This table holds the calculated formation energy, mean nearest-neighbour distance and density of states near the Fermi level of 12 crystals that contain titanium. The calculations were done in VASP 6.6.1 at the rSCAN level.

```
crystal	structure	formation energy (eV/atom)	mean nearest-neighbour distance (Å)	DOS within 0.2 eV of the Fermi level (states/eV per atom)
TiNb	CsCl type	0.0859	2.824	1.95
TiW2	I4/mmm	-0.0397	2.700	0.91
TiRu	CsCl type	-0.8314	2.655	0.24
Ti2SiGe	Cmmm	-0.5071	2.599	0.54
TiNiSb	half-Heusler	-0.5585	2.558	0.94
Ti3TlC	Pm-3m	-0.5527	2.295	0.76
Ti3AlC	Pm-3m	-0.6917	2.255	0.57
Ti3AuC	Pm-3m	-0.7385	2.253	0.44
Ti2SiN	R3m	-1.3221	2.222	0.29
TiTa2N3	I4/mmm	-1.3671	2.137	0.42
TiNb2N3	I4/mmm	-1.4571	2.128	0.47
TiN	rock salt	-1.9780	2.115	0.41
```

The mean nearest-neighbour distance is largest for TiNb (2.824 Å) and smallest for TiN (2.115 Å). Crystals with a larger mean nearest-neighbour distance mostly have a higher formation energy as well. An exception: TiRu has a mean nearest-neighbour distance of 2.655 Å and Ti3TlC one of 2.295 Å, so the mean nearest-neighbour distance of TiRu is larger. Even so, the formation energy of TiRu (-0.8314 eV/atom) is lower than that of Ti3TlC (-0.5527 eV/atom).